# Mean nearest-neighbour distance, maximum zone-centre phonon frequency without LO shift, minimum optical phonon frequency and density across a set of crystals that contain platinum

The table lists mean nearest-neighbour distance, maximum zone-centre phonon frequency without LO shift, minimum optical phonon frequency and density for 9 crystals that contain platinum. All values were calculated with LDA in GPAW.

| crystal | structure | mean nearest-neighbour distance (Å) | max. phonon at Γ, no LO shift (cm⁻¹) | min. optical phonon at Γ (cm⁻¹) | density (g/cm³) |
|---|---|---|---|---|---|
| Al2Pt | antifluorite | 2.54 | 301.84 | 241.90 | 8.2 |
| PtSi2 | fluorite | 2.48 | 304.68 | 256.03 | 8.8 |
| PtS | P4_2/mmc | 2.29 | 486.16 | 108.51 | 10.5 |
| ZrPtGe | half-Heusler | 2.63 | 216.58 | 181.34 | 10.6 |
| PtSn2 | fluorite | 2.77 | 145.84 | 133.46 | 11.0 |
| LaPtBi | half-Heusler | 2.95 | 138.07 | 91.24 | 11.4 |
| YPt2Sn | Heusler | 2.89 | 178.75 | 41.25 | 13.4 |
| FePt | P4/mmm | 2.63 | 240.80 | 169.17 | 16.0 |
| HfPt2Sn | Heusler | 2.82 | 143.23 | 41.26 | 16.5 |

The data show an inverse tendency. A larger mean nearest-neighbour distance generally comes with a lower maximum zone-centre phonon frequency without LO shift. The tendency does not hold for every pair. For YPt2Sn, the mean nearest-neighbour distance is larger than for PtSn2 (2.89 Å and 2.77 Å), but the maximum zone-centre phonon frequency without LO shift is higher (178.75 cm⁻¹ and 145.84 cm⁻¹). For LaPtBi, the mean nearest-neighbour distance is 2.95 Å. No other crystal in the table reaches this value. At the other end, PtS has the smallest mean nearest-neighbour distance, 2.29 Å.